Calculated densities of states near the Fermi level for crystals with the rock-salt structure

The densities of states near the Fermi level shown for these 11 crystals with the rock-salt structure come from PBE+SOC calculations run in FLEUR MaX-R8.1. All structures come from an earlier relaxation with PBE. The mean atomic mass is derived from the formula alone.

| crystal | DOS within 0.2 eV of the Fermi level (states/eV per atom) | mean atomic mass (u) |
|---|---|---|
| ScN | 0.0 | 29.5 |
| YP | 0.1 | 59.9 |
| YAs | 0.1 | 81.9 |
| YSb | 0.1 | 105.3 |
| ZrC | 0.2 | 51.6 |
| HfN | 0.3 | 96.2 |
| ZrN | 0.3 | 52.6 |
| NbC | 0.4 | 52.5 |
| TiN | 0.4 | 30.9 |
| NbN | 0.5 | 53.5 |
| VC | 0.6 | 31.5 |

In this table, the density of states near the Fermi level and the mean atomic mass show no clear relation.